Crystals of space group I-4: calculated elastic constant C13, density, shear modulus and elastic constant C44

We report the elastic constant C13, density, shear modulus and elastic constant C44 of 15 crystals of space group I-4, calculated at the SevenNet-0 level with SevenNet 0.13.0.

| crystal | C13 (GPa) | density (g/cm³) | shear modulus (GPa) | C44 (GPa) |
|---|---|---|---|---|
| Zn4SiGeO8 | 106.28 | 4.76 | 39.16 | 56 |
| AlGaCdSe4 | 23.12 | 4.63 | 15.41 | 22 |
| Hf2SiGeO8 | 142.48 | 7.95 | 91.14 | 75 |
| MgAg2SiS4 | 44.45 | 3.69 | 13.60 | 17 |
| AlIn4Sb5 | 32.93 | 5.16 | 12.64 | 15 |
| Al5As4P | 57.65 | 3.37 | 36.62 | 46 |
| ZnAgPO4 | 39.45 | 4.44 | 17.93 | 24 |
| Ga2CuAgSe4 | 45.38 | 5.38 | 16.48 | 23 |
| Si9C | 72.01 | 2.44 | 39.30 | 47 |
| Cd4SiGeO8 | 61.96 | 5.45 | 22.29 | 33 |
| Sr2WTeO8 | 39.79 | 5.50 | 25.13 | 23 |
| NiCu2PbS4 | 56.28 | 5.38 | 10.28 | 13 |
| Sm2NbVO8 | 82.11 | 6.01 | 36.43 | 36 |
| Si9Ge | 63.77 | 2.61 | 46.05 | 52 |
| ZnAgSbO4 | 34.98 | 4.98 | 13.45 | 18 |

Hf2SiGeO8 shows the highest density of the set (7.95 g/cm³). At the other end lies Si9C, with 2.44 g/cm³. The data provide no clear evidence of a correlation between the density and the elastic constant C13. Among the 7 crystals that contain oxygen, the mean density is 5.58 g/cm³. The remaining crystals have a mean of 4.08 g/cm³.